The surface energy and work function of films that contain hafnium

This table collects the surface energy and work function of 7 films that contain hafnium. Each value was calculated in VASP 6.6.1 with PBEsol.

```
crystal,crystal structure,film,surface energy (J/m²),work function (eV)
Hf2TiCN2(11-20),P3m1,4.7 Å,3.5,3.407
Hf2Ti2C3N(11-20),R-3m,6.3 Å,3.4,3.407
HfAlNi(10-10),P-62m,5.9 Å,2.5,3.967
Zr3Hf2N5(100),C2/m,9.3 Å,2.9,3.991
HfRe2(10-10),P6_3/mmc,9.0 Å,3.1,4.091
HfGaCo(10-10),P-62m,17.9 Å,2.4,4.160
ZrHfAl6(100),I4mm,6.0 Å,1.9,4.374
```

Averaged over the 3 crystals that contain nitrogen, the work function is 3.602 eV. For the remaining crystals the mean is 4.148 eV. The table shows a tendency for the work function to be smaller in crystals whose surface energy is higher. The comparison of HfRe2(10-10) with HfAlNi(10-10) departs from the trend: the surface energy is 3.1 J/m² for HfRe2(10-10) and 2.5 J/m² for HfAlNi(10-10), but the work function is 4.091 eV and 3.967 eV, so HfRe2(10-10) has the larger value.